Below are mean nearest-neighbour distances for 14 crystals of space group Pm. The values were computed with rev-vdW-DF2, using VASP. Mean atomic masses are taken from the formulas, not from the calculations. Whether each crystal can be synthesized is not established by these calculations, and some are known only on paper.

| crystal | mean atomic mass (u) | mean nearest-neighbour distance (Å) |
|---|---|---|
| InSb3Te6 | 124.6 | 3.020 |
| Sn4Te6SeS | 112.6 | 2.876 |
| Hf2Mo2Te7Se | 126.8 | 2.752 |
| Zr4Te5SeS2 | 95.5 | 2.722 |
| Hg3SnTeSe3 | 135.6 | 2.715 |
| W4Te7Se | 142.3 | 2.690 |
| Sn4SeS3 | 81.2 | 2.671 |
| ZrHfTeSeS2 | 90.1 | 2.630 |
| Pt2Mo2Te3Se4S | 109.4 | 2.551 |
| PdPtTe2S2 | 103.5 | 2.543 |
| Ge4Se3S | 69.9 | 2.541 |
| MoSeS | 69.0 | 2.452 |
| WMo3Se3S5 | 72.4 | 2.441 |
| Ge3SnO4 | 50.1 | 1.960 |

The table shows a tendency toward a higher mean atomic mass in crystals with a larger mean nearest-neighbour distance. Sn4Te6SeS and W4Te7Se depart from this. The mean nearest-neighbour distance of Sn4Te6SeS is larger (2.876 Å against 2.690 Å), but its mean atomic mass is lower (112.6 u against 142.3 u).